Table of mean nearest-neighbour distance and work function for films that contain tantalum

This table holds calculated mean nearest-neighbour distance and work function for 9 films that contain tantalum. The method is r2SCAN, the unnamed program.

| crystal | crystal structure | film | mean nearest-neighbour distance (Å) | work function (eV) |
|---|---|---|---|---|
| TaW(010) | Cmmm | 6.9 Å | 2.74 | 4.917 |
| TaW6(010) | Fmmm | 11.2 Å | 2.71 | 4.835 |
| Ta2NbSi2Ge4(001) | C222 | 6.7 Å | 2.62 | 4.344 |
| TaWSi4(010) | Cmmm | 8.0 Å | 2.53 | 4.327 |
| TiTa2Si2(100) | P4/mbm | 6.6 Å | 2.52 | 4.281 |
| Ta6V7(10-11) | R-3m | 4.3 Å | 2.47 | 4.133 |
| TaNbC2(11-20) | R-3m | 4.7 Å | 2.17 | 4.069 |
| TaNb2P3(11-20) | P-6m2 | 10.0 Å | 2.49 | 4.038 |
| TiTa3NbC5(100) | – | 9 Å, Ti at the surface | 2.09 | 3.981 |

Crystals with a larger work function mostly have a larger mean nearest-neighbour distance as well. Exceptions exist. For Ta6V7(10-11), the work function is 4.133 eV and the mean nearest-neighbour distance 2.47 Å, for TaNb2P3(11-20) they are 4.038 eV and 2.49 Å, so the work function of Ta6V7(10-11) is larger while its mean nearest-neighbour distance is smaller. The work function is largest for TaW(010) and smallest for TiTa3NbC5(100), at 4.917 eV and 3.981 eV. For the 3 crystals that contain tungsten, the mean work function is 4.693 eV. For the rest it is 4.141 eV.